**Computed values of distance to the site's neighbours, substitution energy and change in volume per atom for bismuth-doped crystals that contain sulfur**

Listed below are 8 bismuth-doped crystals that contain sulfur with their distance to the site's neighbours, substitution energy and change in volume per atom. The values were calculated in the unnamed code at the PBEsol level.

| crystal | crystal structure | defect | mean distance to neighbours (Å) | substitution energy (eV) | change in volume (%) |
|---|---|---|---|---|---|
| ZnS | P6_3mc | Bi-doped, cell of 32 atoms | 2.584 | 3.7 | 2.990 |
| Cu3SbS4 | I-42m | Bi-doped, cell of 32 atoms | 2.610 | 0.1 | 0.952 |
| Zn3TeSeS | P3m1 | Bi-doped, cell of 36 atoms | 2.633 | 2.9 | 2.331 |
| Y2CdS4 | spinel | Bi-doped, cell of 28 atoms | 2.670 | 1.7 | 1.957 |
| Ga2TeS2 | I4_1md | Bi-doped, cell of 40 atoms | 2.710 | 1.2 | −0.060 |
| Mg7ZnS8 | Cmmm | Bi-doped, cell of 48 atoms | 2.711 | 4.0 | 2.567 |
| CdHgTeS | R3m | Bi-doped, cell of 28 atoms | 2.796 | 1.6 | 0.320 |
| Sc2S3 | Fddd | Bi-doped, cell of 40 atoms | 2.953 | 3.7 | 1.447 |

The highest substitution energy in the table, 4.0 eV, was found for Bi-doped Mg7ZnS8. The lowest, 0.1 eV, was found for Bi-doped Cu3SbS4. The change in volume per atom tended to follow the substitution energy. Crystals whose substitution energy was higher generally showed a larger change in volume per atom. One counterexample was Bi-doped Sc2S3, whose substitution energy of 3.7 eV was higher than that of Bi-doped Zn3TeSeS, at 2.9 eV. Its change in volume per atom, 1.447 %, was nevertheless smaller than the 2.331 % found for Bi-doped Zn3TeSeS. Splitting the table into the 3 crystals that contain zinc and the rest gave mean substitution energies of 3.5 eV and 1.7 eV.